For 10 crystals that contain bismuth, the formation energy and volume per atom were calculated with PET-OMAD-S using UPET 0.3.1, and the results are given below.

```
crystal      structure  formation energy (eV/atom)  volume per atom (Å³)
InBiH6           Fm-3m                      0.3740                  16.0
TiCdBi2            R3m                      0.2186                  27.8
CdRuBiP            R3m                      0.0183                  21.1
Al4Bi2SbP         P3m1                     -0.0359                  28.0
Mg4CuBi2Sb3         Pm                     -0.0453                  28.7
Al6BiSb5         P-4m2                     -0.0775                  29.6
Tl3BiSe3           R3m                     -0.3083                  29.3
Mg3BiSb           C2/m                     -0.3087                  26.6
Na3Bi         P6_3/mmc                     -0.3861                  30.6
Tl2AgBiCl6       Fm-3m                     -0.8662                  29.2
```

InBiH6 has the highest formation energy in the table, 0.3740 eV/atom, and Tl2AgBiCl6 has the lowest, -0.8662 eV/atom. As a tendency, the volume per atom decreases as the formation energy increases, so crystals with a higher formation energy mostly show a smaller volume per atom. Mg4CuBi2Sb3 goes against this tendency: its formation energy is higher than that of Mg3BiSb (-0.0453 eV/atom against -0.3087 eV/atom), yet its volume per atom is larger (28.7 Å³ against 26.6 Å³).